Listed below are 10 crystals that contain nitrogen with their mean nearest-neighbour distance, Young's modulus and elastic constant C33, all calculated with PET-OMat-S in UPET 0.3.1.

| crystal | mean nearest-neighbour distance (Å) | Young's modulus (GPa) | C33 (GPa) |
|---|---|---|---|
| MoSiN2 (P3m1) | 1.82 | 315.30 | 411.26 |
| Si3Pb3N8 (R3) | 1.85 | 126.90 | 301.30 |
| Al5GaN6 (P31m) | 1.91 | 300.52 | 367.56 |
| TiWN (I4_1md) | 2.04 | 218.02 | 284.89 |
| TiWN (P3m1) | 2.10 | 288.71 | 406.10 |
| Sc2AlN3 (I4/mmm) | 2.10 | 365.27 | 365.14 |
| Sc5C3N (P6_3mc) | 2.15 | 112.89 | 167.54 |
| YAlN2 (P-6m2) | 2.16 | 107.45 | 259.04 |
| Ti2TaWN2 (P4mm) | 2.19 | 239.72 | 228.70 |
| In4Sb2PN (R3m) | 2.54 | 22.96 | 93.00 |

Crystals with a larger mean nearest-neighbour distance mostly have a lower elastic constant C33, though there are exceptions. For TiWN (P3m1) (mean nearest-neighbour distance 2.10 Å, elastic constant C33 406.10 GPa) and Si3Pb3N8 (mean nearest-neighbour distance 1.85 Å, elastic constant C33 301.30 GPa), the tendency fails: the larger mean nearest-neighbour distance belongs to TiWN (P3m1), yet its elastic constant C33 is higher. Among all entries, In4Sb2PN shows the largest mean nearest-neighbour distance (2.54 Å) and MoSiN2 the smallest (1.82 Å).